**Minimum direct gap and volume per atom across crystals that contain lutetium**

This covers 14 crystals that contain lutetium. For each one the table gives minimum direct gap and volume per atom, calculated with WC in SIESTA 5.4.2.

| crystal | structure | minimum direct gap (eV) | volume per atom (Å³) |
|---|---|---|---|
| Lu2ScAlO6 | R3 | 4.5 | 11.654 |
| LuSF | R-3m | 2.9 | 18.000 |
| LuAlO3 | C2/m | 4.2 | 11.319 |
| LuCuS2 | P3m1 | 2.0 | 18.900 |
| LuF3 | ReO3 type | 6.7 | 19.402 |
| LuTaO4 | C2/c | 4.0 | 11.715 |
| LuBO3 | R-3c | 5.4 | 11.200 |
| Lu2ScAlO6 | C2/m | 3.8 | 11.021 |
| Cs2LiLuCl6 | R-3m | 5.1 | 28.145 |
| Li2LuCl5 | I4/m | 4.5 | 22.569 |
| La2LuYO6 | P3m1 | 4.1 | 14.521 |
| LuInO3 | C2/m | 2.3 | 13.715 |
| Lu3NbO7 | Cmmm | 2.4 | 12.830 |
| Rb2LiLuCl6 | R-3m | 5.1 | 27.085 |

The volume per atom ranges from 11.021 Å³ for Lu2ScAlO6 (C2/m) to 28.145 Å³ for Cs2LiLuCl6. In this set, minimum direct gap and volume per atom look unrelated. The 3 crystals that contain chlorine have a mean volume per atom of 25.933 Å³. The others average 14.025 Å³. Keep in mind that some of these crystals exist only on paper. The calculations do not tell us whether all of them can be made.